# Crystals of space group Cmmm compared by net spin moment per atom and degree of spin polarisation near the Fermi level

We calculated the net spin moment per atom and degree of spin polarisation near the Fermi level of 7 crystals of space group Cmmm with PBE, using FLEUR, and list them in the table. Before these calculations, the structures were relaxed with PBEsol, which is not the method used for the values themselves.

| crystal | net moment per atom (μB) | degree of spin polarisation (%) |
|---|---|---|
| Fe7Pt | 2.295 | 9.7 |
| ZrFeH2 | 0.106 | 13.7 |
| Mn2AlB2 | 0.111 | 15.6 |
| Mn2GaB2 | 0.135 | 29.3 |
| Mn4Zn5Ni | 1.072 | 56.8 |
| Mn3Zn2Au | 1.636 | 60.1 |
| HfVO4 | 0.167 | 100.0 |

Among these crystals, ZrFeH2 has the smallest net spin moment per atom, 0.106 μB, and Fe7Pt the largest, 2.295 μB. The degree of spin polarisation near the Fermi level does not follow the net spin moment per atom in any clear way here.